**A table of surface energy and mean nearest-neighbour distance for films that contain gallium**

The table below lists the surface energy and mean nearest-neighbour distance of 14 films that contain gallium, and every value in it was calculated with PET-OMat-S in UPET.

| crystal | crystal structure | film | surface energy (J/m²) | mean nearest-neighbour distance (Å) |
|---|---|---|---|---|
| Ga3Co(100) | P4_2/mnm | 15.5 Å | 1.39 | 2.3877 |
| Ga5Mo2(100) | P4/mbm | 9.1 Å | 1.32 | 2.6284 |
| Zr2GaBi(010) | Amm2 | 3.9 Å | 1.29 | 2.7998 |
| ScZrGa2(110) | Pmmm | 9.6 Å | 1.16 | 2.8772 |
| GaAlP2(11-20) | P3m1 | 3.8 Å | 0.62 | 2.3100 |
| AlGa2As2P(010) | Imm2 | 6.0 Å | 0.61 | 2.4177 |
| GaSb(110) | zinc blende | 11.0 Å | 0.44 | 2.6795 |
| Ga4InSb5(11-20) | R3m | 8.9 Å | 0.40 | 2.7007 |
| Ga4CdAs4S(11-20) | R3m | 4.0 Å | 0.40 | 2.4040 |
| GaInAs2(100) | Pmn2_1 | 4.1 Å | 0.36 | 2.4866 |
| Ga2BiAs(11-20) | R3m | 6.4 Å | 0.35 | 2.5648 |
| GaIn2SbAs2(11-20) | P3m1 | 4.3 Å | 0.30 | 2.5795 |
| GaAgTe2(110) | I-42d | 6.7 Å | 0.21 | 2.6410 |
| GaAlSb2(010) | Cm | 5.6 Å | 0.17 | 2.8504 |

For these crystals, the surface energy varies without any clear link to the mean nearest-neighbour distance. If we sort the table by mean nearest-neighbour distance, ScZrGa2(110) comes out on top with 2.8772 Å, and GaAlP2(11-20) sits at the bottom with 2.3100 Å. Two crystals can be alike in one property and quite different in another. Ga5Mo2(100) and GaAgTe2(110) have nearly the same mean nearest-neighbour distance, 2.6284 Å and 2.6410 Å, but their surface energy differs clearly, at 1.32 J/m² and 0.21 J/m².